Listed below are 14 crystals of space group R3m with their formation energy, Poisson's ratio, Debye temperature and minimum optical phonon frequency, as obtained from PET-MAD-S 1.6 calculations in UPET 0.3.1.

| crystal | formation energy (eV/atom) | Poisson's ratio | elastic Debye temperature (K) | min. optical phonon at Γ (cm⁻¹) |
|---|---|---|---|---|
| ZrHf2PC | -0.93 | 0.240 | 378 | 85 |
| HfTa2NbC4 | -0.84 | 0.244 | 518 | 87 |
| TiNbGeC | -0.72 | 0.273 | 467 | 114 |
| Zn2Cd2Te3Se | -0.63 | 0.320 | 192 | 26 |
| Al2Ga2SbAs3 | -0.45 | 0.248 | 323 | 49 |
| Ag3Pd3Sn2 | -0.26 | 0.413 | 184 | 45 |
| TaSi4C5 | -0.20 | 0.220 | 766 | 97 |
| ZnPtAs2 | -0.10 | 0.431 | 146 | 50 |
| GaIn4As2N3 | 0.00 | 0.357 | 267 | 27 |
| In4B3P7 | 0.02 | 0.294 | 377 | 32 |
| CdPbP2 | 0.05 | 0.325 | 212 | 41 |
| CdGeN2 | 0.20 | 0.322 | 393 | 94 |
| Ge3SnPb4 | 0.20 | 0.329 | 156 | 21 |
| Si5Ge5Sn2C2 | 0.34 | 0.260 | 395 | 39 |

A tendency is seen for the Poisson's ratio to be lower where the Debye temperature is higher. An exception to this tendency is TiNbGeC: its Debye temperature is higher than that of ZrHf2PC (467 K against 378 K), yet its Poisson's ratio is higher (0.273 against 0.240). A further exception is found for CdGeN2 and Al2Ga2SbAs3: the Debye temperature of CdGeN2 is higher (393 K against 323 K), yet its Poisson's ratio is higher (0.322 against 0.248). When the table is divided into the 5 crystals that contain carbon and the rest, mean values of the Poisson's ratio of 0.247 and 0.338 are found. The Poisson's ratio ranges from 0.220 for TaSi4C5 to 0.431 for ZnPtAs2.